This table gives calculated values of the mean nearest-neighbour distance and band gap for 12 crystals that contain yttrium. All calculations were carried out with r2SCAN in VASP.

| crystal | mean nearest-neighbour distance (Å) | band gap (eV) |
|---|---|---|
| LaLu3Y2O9 (Cm) | 2.2323 | 4.24 |
| Y2GaInO6 (R3) | 2.0796 | 3.47 |
| YWN3 (C2/c) | 1.9253 | 2.69 |
| YTlS2 (P6_3/mmc) | 2.8758 | 1.75 |
| Y2AlGaN4 (P2/m) | 2.2170 | 1.51 |
| Y2BeP2S (P-6m2) | 2.3900 | 1.34 |
| YScN2 (Pmmn) | 2.3051 | 0.46 |
| YBi2 (Cmcm) | 3.2419 | 0.00 |
| YP (CsCl type) | 3.0093 | 0.00 |
| Y5Pb3 (P6_3/mcm) | 3.1355 | 0.00 |
| YSc3Sb4 (R-3m) | 2.9691 | 0.00 |
| Y2Ga8Co (P4/mmm) | 2.7330 | 0.00 |

There is a general tendency for the mean nearest-neighbour distance to fall as the band gap rises: a larger band gap mostly goes with a smaller mean nearest-neighbour distance. Compare YTlS2 with YScN2: YTlS2 has the larger band gap (1.75 eV against 0.46 eV) but the larger mean nearest-neighbour distance (2.8758 Å against 2.3051 Å). At the top of the range for mean nearest-neighbour distance is YBi2, with 3.2419 Å. At the bottom is YWN3, with 1.9253 Å.